Using PBE in Quantum ESPRESSO, we calculated the densities of states near the Fermi level of 6 crystals of space group P3m1, which the table below summarizes. The calculations start from structures previously relaxed with LDA. No calculation enters the mean atomic mass, which is fixed by the chemical formula.

```
crystal,mean atomic mass (u),DOS within 0.2 eV of the Fermi level (states/eV per atom)
NbCr2Al2MoC2,46,0.595
TaNbCr2Al2C2,57,0.518
HfTiTaN3,75,0.366
Ni2AuPtSi2,94,0.361
ZrHfTaN3,82,0.334
TaNbN2,75,0.247
```

Of the crystals in the table, NbCr2Al2MoC2 has the highest density of states near the Fermi level (0.595 states/eV per atom) and TaNbN2 the lowest density of states near the Fermi level (0.247 states/eV per atom). The density of states near the Fermi level mostly decreases as the mean atomic mass increases.

Compared with TaNbN2, Ni2AuPtSi2 has a higher mean atomic mass (94 u against 75 u) but a higher density of states near the Fermi level (0.361 states/eV per atom against 0.247 states/eV per atom), contrary to the trend. Averaged over the 3 crystals that contain nitrogen, the density of states near the Fermi level is 0.316 states/eV per atom, against 0.491 states/eV per atom for the other crystals.